Below are calculated electron affinity, band gap and ionisation energy for 15 sheets that contain gallium. Method: r2SCAN+D3(BJ), program: GPAW 26.7.0.

| crystal | form | electron affinity (eV) | band gap (eV) | ionisation energy (eV) |
|---|---|---|---|---|
| GaInS3 | 2 layers | 4.566 | 2.5 | 7.060 |
| GaIn5Se4S2 | 2 layers | 4.486 | 1.5 | 6.015 |
| Ga2GePbTe2 | single layer | 4.314 | 0.2 | 4.478 |
| Ga3In3Se4S2 | 2 layers | 4.277 | 1.7 | 5.983 |
| Ga2In4TeSe5 | single layer | 4.228 | 1.5 | 5.752 |
| GaTeCl | 2 layers | 4.219 | 2.7 | 6.873 |
| GaIn2Se3 | 2 layers | 4.200 | 1.6 | 5.836 |
| GaIn5Te3Se3 | single layer | 3.950 | 1.9 | 5.851 |
| GaS | 4 layers | 3.897 | 2.1 | 5.988 |
| Ga5InTe6 | 2 layers | 3.860 | 1.3 | 5.139 |
| AlGaTe2 | 2 layers | 3.733 | 1.7 | 5.441 |
| Ga2NiS4 | 2 layers | 3.656 | 1.2 | 4.836 |
| GaSe | turned 180°, Se over a hollow | 3.651 | 2.1 | 5.716 |
| Ga2SeS | single layer | 3.528 | 2.7 | 6.232 |
| Al2GaTe3 | 2 layers | 3.265 | 1.9 | 5.157 |

Of all the crystals here, Ga2GePbTe2 has the lowest ionisation energy, 4.478 eV, and GaInS3 the highest, 7.060 eV. Crystals with a higher ionisation energy mostly have a larger band gap as well, though not in every case. This does not hold for GaIn5Se4S2 and GaSe, though: the ionisation energy of GaIn5Se4S2 is higher (6.015 eV compared with 5.716 eV), yet its band gap is smaller than that of GaSe (1.5 eV compared with 2.1 eV). The same thing happens with GaIn2Se3 and Al2GaTe3. With 5.836 eV, GaIn2Se3 has the higher ionisation energy (against 5.157 eV for Al2GaTe3), but its band gap is smaller: 1.6 eV against 1.9 eV.